Calculated volume per atom and density across crystals of space group P3m1

The table lists the volume per atom and density of 10 crystals of space group P3m1, which we calculate with PET-OMAD-S in UPET 0.3.1. The mean atomic mass does not come from the calculations but follows from the formula.

```
crystal,mean atomic mass (u),volume per atom (Å³),density (g/cm³)
Cd4Pb2Te3Se3,124,34.4,5.972
ZnBeCd4Te4Se2,99,29.2,5.655
TaNb2MoC2,81,13.3,10.095
SiGe15,70,22.6,5.139
AlGa5As6,69,22.8,5.018
Si5Ge6Pb,65,22.7,4.780
AlWCO,60,11.5,8.619
WMoTeO9,46,14.0,5.468
InBPN,43,13.7,5.152
B3AsN2,23,8.2,4.562
```

A larger volume per atom tends to go with a higher mean atomic mass in this set. Si5Ge6Pb and TaNb2MoC2 run against this tendency: Si5Ge6Pb has the larger volume per atom of the two (22.7 Å³ against 13.3 Å³), yet its mean atomic mass, 65 u, is lower than that of TaNb2MoC2, 81 u. The tendency also fails for InBPN and AlWCO. Here InBPN reaches 13.7 Å³ in volume per atom against 11.5 Å³ for AlWCO, so its volume per atom is larger, yet its mean atomic mass is lower, with 43 u against 60 u. The table places Cd4Pb2Te3Se3 at the top in volume per atom, with 34.4 Å³, and B3AsN2 at the bottom, with 8.2 Å³.